# Crystals that contain copper, calculated longitudinal speed of sound, volume per atom and transverse speed of sound

Below are longitudinal speed of sound, volume per atom and transverse speed of sound of 7 crystals that contain copper, all computed with PET-OMat-S in UPET.

```
crystal             longitudinal speed of sound (km/s)  volume per atom (Å³)  transverse speed of sound (km/s)
Co4Cu5Pt3 (Pmm2)                                   4.5                  12.7                              2.14
MgCuAgSiSe4 (I-4)                                  4.2                  24.1                              2.04
CuCl (zinc blende)                                 4.0                  19.7                              1.56
MgCu3O4 (Pm)                                       4.9                  11.7                              2.11
AlIn2Cu3O6 (C2/m)                                  5.9                  12.8                              3.03
MgCuO2 (Amm2)                                      6.6                  11.2                              3.48
AlNiCu (Imm2)                                      5.5                  12.1                              2.53
```

The transverse speed of sound is highest for MgCuO2, at 3.48 km/s, and lowest for CuCl, at 1.56 km/s. The transverse speed of sound is mostly higher where the longitudinal speed of sound is higher. Compare MgCu3O4 with Co4Cu5Pt3. With 4.9 km/s, MgCu3O4 has the higher longitudinal speed of sound (against 4.5 km/s), yet its transverse speed of sound of 2.11 km/s is lower than the 2.14 km/s of Co4Cu5Pt3. The 3 entries that contain oxygen average 2.87 km/s in transverse speed of sound, against 2.07 km/s for all other entries.